Crystals of space group Imm2 compared by band gap, mean nearest-neighbour distance and lattice thermal conductivity at 300 K

The table lists the band gap, mean nearest-neighbour distance and lattice thermal conductivity at 300 K of 8 crystals of space group Imm2, calculated with PBEsol in VASP 6.6.1. Unlike the other columns, the mean atomic mass follows directly from the formula.

```
crystal	band gap (eV)	mean atomic mass (u)	mean nearest-neighbour distance (Å)	lattice thermal conductivity at 300 K (W/(m K))
GaInBP3	0.26	48.0	2.23	23.3
Cu2SnS3	0.00	57.0	2.30	8.4
AlGa2P3	1.47	43.2	2.36	47.2
AlGa2AsP2	1.37	50.5	2.37	36.3
Al3SbP2	0.58	44.1	2.41	27.8
MgCd2S3	1.68	57.6	2.47	9.4
Zn2CdSe3	0.86	80.0	2.47	7.6
Cu2SnTe3	0.00	104.8	2.59	7.7
```

Zn2CdSe3 shows the lowest lattice thermal conductivity at 300 K, 7.6 W/(m K), and AlGa2P3 the highest, 47.2 W/(m K). A higher mean atomic mass tends to go with a lower lattice thermal conductivity at 300 K. Compare AlGa2AsP2 with GaInBP3: AlGa2AsP2 has the higher mean atomic mass (50.5 u versus 48.0 u) but the higher lattice thermal conductivity at 300 K (36.3 W/(m K) versus 23.3 W/(m K)). Averaged over the 3 crystals that contain aluminium, the lattice thermal conductivity at 300 K is 37.1 W/(m K). The remaining crystals average 11.3 W/(m K).